The rows hold 16 crystals of space group Amm2. Their minimum direct gap and effective electron mass are calculated values, obtained with PBE in CP2K 2026.2. PBEsol was used for the relaxation that preceded these calculations. The mean atomic mass is not a calculated result. It follows from the formula.

| crystal | mean atomic mass (u) | minimum direct gap (eV) | electron mass (mₑ) |
|---|---|---|---|
| YGa3N4 | 44.26 | 1.45 | 0.1 |
| Sr2HfPbO6 | 65.69 | 1.46 | 0.2 |
| Sr2ScTaO6 | 49.71 | 1.61 | 0.5 |
| TaSb2PO10 | 43.96 | 1.22 | 0.5 |
| NaLaTi2O6 | 35.36 | 2.16 | 0.6 |
| Ba2SrTi3O9 | 43.32 | 2.28 | 0.6 |
| Sr2ZrHfO6 | 54.09 | 3.93 | 0.7 |
| Ba2ZrTiO6 | 50.97 | 3.10 | 0.7 |
| CaHf2PbO6 | 70.03 | 3.32 | 0.7 |
| Zr3HfO8 | 48.35 | 4.22 | 0.8 |
| KZr2BiO6 | 52.65 | 4.01 | 1.0 |
| KHf2BiO6 | 70.11 | 3.96 | 1.1 |
| KTi2BiO6 | 43.98 | 2.84 | 1.4 |
| Sc4ZrHfO10 | 38.10 | 4.61 | 2.2 |
| Ba2HfTiO6 | 59.70 | 3.15 | 2.3 |
| Mg2CrMoO8 | 27.05 | 2.63 | 3.4 |

Effective electron mass and minimum direct gap go together, as a rule. A larger effective electron mass mostly comes with a larger minimum direct gap. Mg2CrMoO8 breaks the tendency. With 3.4 mₑ, its effective electron mass is larger than the 0.8 mₑ of Zr3HfO8. Its minimum direct gap of 2.63 eV is smaller than the 4.22 eV of Zr3HfO8. The mean minimum direct gap is 3.97 eV for the 5 crystals that contain zirconium, and 2.37 eV for the rest. No crystal in the table exceeds Sc4ZrHfO10 in minimum direct gap, at 4.61 eV. None falls below TaSb2PO10, at 1.22 eV. Going down a group gives KTi2BiO6 2.84 eV, KZr2BiO6 4.01 eV, KHf2BiO6 3.96 eV. The minimum direct gap does not keep to one direction. Some of these crystals exist only on paper. Calculations of this kind do not show which ones can be made.